We calculated the maximum gap near the Fermi level and defect formation energy of 8 point defects in crystals that contain antimony with PBEsol, running the calculations in GPAW. The table gathers the results.

\begin{tabular}{lrrrr}
\hline
crystal & crystal structure & defect & max. gap near the Fermi level (eV) & defect formation energy (eV) \\
\hline
NaSbO2 & C2/c & Na vacancy, cell of 31 atoms & 1.3 & 3.1 \\
Al6SbAs3P2 & Cm & Sb-on-P antisite, cell of 36 atoms & 1.1 & 1.2 \\
Al4Sb3As & P-43m & Sb-on-As antisite, cell of 32 atoms & 0.9 & 0.4 \\
Sb2TeSe2 & – & Sb-on-Se antisite, sheet, cell of 35 atoms & 0.7 & 1.1 \\
Al4InSb5 & R3m & Al vacancy (site 1 of 4), cell of 29 atoms & 0.6 & 2.4 \\
BiSb3Te6 & – & Te vacancy (site 1 of 6), sheet, cell of 19 atoms & 0.4 & 1.2 \\
BiSb3Te3Se3 & – & Se-on-Sb antisite (next to 3 Se and 3 Te), sheet, cell of 20 atoms & 0.3 & 1.2 \\
Al2SbAs & Cm & Al vacancy (site 5 of 6), cell of 23 atoms & 0.3 & 2.6 \\
\hline
\end{tabular}

Knowing the defect formation energy of a crystal in this table tells you little about its maximum gap near the Fermi level. Of all the crystals listed, the Na vacancy in NaSbO2 has the highest defect formation energy and the Sb-on-As antisite in Al4Sb3As the lowest defect formation energy, with 3.1 eV and 0.4 eV.

We treat the defects as neutral, and their energies are given for atoms exchanged with the pure elements.